Computed Young's modulus, density and transverse speed of sound for crystals of three elements

Below are 10 crystals of three elements with their Young's modulus, density and transverse speed of sound. We computed them with r2SCAN, using VASP 6.6.1.

```
crystal     structure  Young's modulus (GPa)  density (g/cm³)  transverse speed of sound (km/s)
PtSnS4           P2/m                   90.2             6.04                              2.36
B4BiP3           Amm2                  285.8             5.26                              4.85
ScAuSn   half-Heusler                  131.2             8.85                              2.40
GaB3Sb4          Amm2                  152.3             5.90                              3.28
Pb4TeS3         Pm-3m                   75.9             7.59                              1.99
InBiTe2          R-3m                   55.5             7.13                              1.79
Cd2TeS         Pmn2_1                   42.3             5.33                              1.71
HgCdTe2        P4/mmm                   58.1             8.35                              1.62
Cd4Te3S          Pmm2                   40.2             5.52                              1.64
Hf3CrN4         Pm-3m                  439.0            12.01                              3.86
```

Across the table, the transverse speed of sound ranges from 1.62 km/s for HgCdTe2 to 4.85 km/s for B4BiP3. The transverse speed of sound and the Young's modulus mostly go together: a higher transverse speed of sound usually means a higher Young's modulus.

Cd2TeS is an exception. Its transverse speed of sound is higher than that of HgCdTe2 (1.71 km/s against 1.62 km/s), but its Young's modulus is lower (42.3 GPa against 58.1 GPa). The 5 crystals that contain tellurium have a mean transverse speed of sound of 1.75 km/s. For the others, the mean is 3.35 km/s.